Shear modulus and maximum zone-centre phonon frequency without LO shift for crystals of space group P2/m that contain tungsten

For 6 crystals of space group P2/m that contain tungsten, the shear modulus and maximum zone-centre phonon frequency without LO shift below were calculated with PBE using the unnamed code. Mean atomic mass is derived from composition and is not a calculated result.

| crystal | shear modulus (GPa) | max. phonon at Γ, no LO shift (cm⁻¹) | mean atomic mass (u) |
|---|---|---|---|
| TaW3O8 | 137.28 | 683 | 71.71 |
| ReW3 | 145.58 | 209 | 184.43 |
| TiVW2 | 62.74 | 276 | 116.62 |
| NbVW2 | 76.89 | 275 | 127.88 |
| HfW3O8 | 110.98 | 729 | 71.50 |
| TaVW2 | 74.89 | 276 | 149.89 |

Of these crystals, HfW3O8 has the highest maximum zone-centre phonon frequency without LO shift, at 729 cm⁻¹, and ReW3 the lowest maximum zone-centre phonon frequency without LO shift, at 209 cm⁻¹. A higher maximum zone-centre phonon frequency without LO shift tends to go with a lower mean atomic mass. TaVW2 is an exception: its maximum zone-centre phonon frequency without LO shift is higher than that of NbVW2 (276 cm⁻¹ against 275 cm⁻¹), yet its mean atomic mass is higher (149.89 u against 127.88 u).